The table lists the distance to the site's neighbours, change in volume per atom and substitution energy of 9 chlorine-doped crystals, calculated with PBE+D3(BJ) in GPAW.

| crystal | crystal structure | defect | mean distance to neighbours (Å) | change in volume (%) | substitution energy (eV) |
|---|---|---|---|---|---|
| TaS2 | CdI2 type | Cl-doped, cell of 27 atoms | 2.621 | 1.248 | −0.54 |
| WMoTeS3 | P3m1 | Cl-doped, cell of 24 atoms | 2.534 | 0.398 | −0.36 |
| HfSe2 | CdI2 type | Cl-doped, −0.75% biaxial strain in the (0001) plane, cell of 27 atoms | 2.677 | 0.140 | −0.65 |
| NbMoSe3S | P3m1 | Cl-doped, cell of 36 atoms | 2.528 | 0.032 | −0.57 |
| W3MoSe3S5 | P3m1 | Cl-doped, cell of 36 atoms | 2.504 | −0.653 | 0.99 |
| HfSnSe4 | P-3m1 | Cl-doped, cell of 24 atoms | 2.683 | −0.860 | −0.55 |
| WSeS | P3m1 | Cl-doped, cell of 36 atoms | 2.485 | −0.882 | 0.84 |
| TiIN | Pmmn | Cl-doped, cell of 24 atoms | 2.488 | −1.378 | −0.82 |
| Te | P3_221 | Cl-doped, cell of 27 atoms | 2.897 | −1.433 | −0.23 |

Knowing the substitution energy of a crystal in this table tells us little about its distance to the site's neighbours. If we average over the 5 crystals that contain sulfur, we obtain a distance to the site's neighbours of 2.534 Å. The remaining crystals give 2.686 Å. The distance to the site's neighbours ranges from 2.485 Å for Cl-doped WSeS to 2.897 Å for Cl-doped Te. All defects here carry no charge, and their energies assume that atoms are exchanged with the pure elements.